We look at 8 crystals of space group Cc that contain nitrogen in this table. The columns hold the volume per atom, density and formation energy. Every value was calculated with UPET 0.3.1 using PET-OMAD-S.

| crystal | volume per atom (Å³) | density (g/cm³) | formation energy (eV/atom) |
|---|---|---|---|
| Zn2P3C2N | 19.98 | 2.719 | 0.428 |
| ScAlInN3 | 13.15 | 4.814 | -1.079 |
| AlGaInN3 | 12.25 | 5.727 | -0.700 |
| HfSiGeN4 | 11.40 | 6.977 | -0.875 |
| ScAl3N4 | 11.30 | 3.342 | -1.505 |
| ZrSi2N4 | 10.72 | 4.503 | -1.241 |
| HfSi2N4 | 10.60 | 6.505 | -1.266 |
| TiSi2N4 | 10.34 | 3.671 | -1.182 |

- Now compare density and volume per atom. In this table there is no clear relation between them.
- The density follows from two numbers: the mean atomic mass and the volume per atom. Divide the first by the second. If they are in u and Å³, the factor 1.6605 converts the result to g/cm³.
- For HfSiGeN4 the density is 6.977 g/cm³. No crystal in the table goes above that. For Zn2P3C2N it is 2.719 g/cm³, and none goes below.

Some of these crystals exist only on paper. Calculations like these do not settle whether they can be made.